### Band gap, surface energy, ionisation energy and electron affinity in a set of films that contain aluminium

For 13 films that contain aluminium, the band gap, surface energy, ionisation energy and electron affinity were calculated with r2SCAN using VASP 6.6.1, and the results are collected in the table below.

```
crystal,crystal structure,film,band gap (eV),surface energy (J/m²),ionisation energy (eV),electron affinity (eV)
Al2In2P3N(11-20),P3m1,5.8 Å,1.33,0.9,5.559,4.23
Al3Ga2Sb5(11-20),R3m,6.5 Å,0.26,0.6,5.006,4.75
InAlSb2(11-20),P3m1,6.7 Å,0.76,0.5,5.192,4.43
Al2Ga2AsP3(010),Cm,9.8 Å,1.26,0.9,5.668,4.40
ScAl2GaO6(10-10),P-3m1,5.4 Å,2.81,1.2,6.646,3.84
AlGa4As5(100),Imm2,6.0 Å,0.55,0.8,5.339,4.79
Al5GaSb6(010),Cm,13.2 Å,0.94,0.7,4.995,4.05
Al2O3(100),C2/m,11.6 Å,5.28,0.8,7.218,1.94
Al3Ga2As5(11-20),R3m,6.0 Å,0.61,0.9,5.501,4.89
Sc4AlN5(010),Immm,4.4 Å,1.21,1.2,3.638,2.43
Al4GaSb2As3(11-20),R3m,8.3 Å,1.20,0.7,5.290,4.09
AlGaAsP(010),Cm,17.7 Å,1.33,0.9,5.559,4.23
AlGaIn2P4(010),Cm,8.1 Å,1.67,0.8,5.651,3.98
```

Taken as a whole, the table suggests that a higher ionisation energy usually accompanies a larger band gap. Sc4AlN5(010) and AlGa4As5(100) illustrate an exception: the band gap of Sc4AlN5(010) (1.21 eV) is larger than that of AlGa4As5(100) (0.55 eV), but the ionisation energy of Sc4AlN5(010) (3.638 eV) is lower than that of AlGa4As5(100) (5.339 eV). The highest ionisation energy in the table belongs to Al2O3(100) (7.218 eV). The lowest ionisation energy belongs to Sc4AlN5(010) (3.638 eV).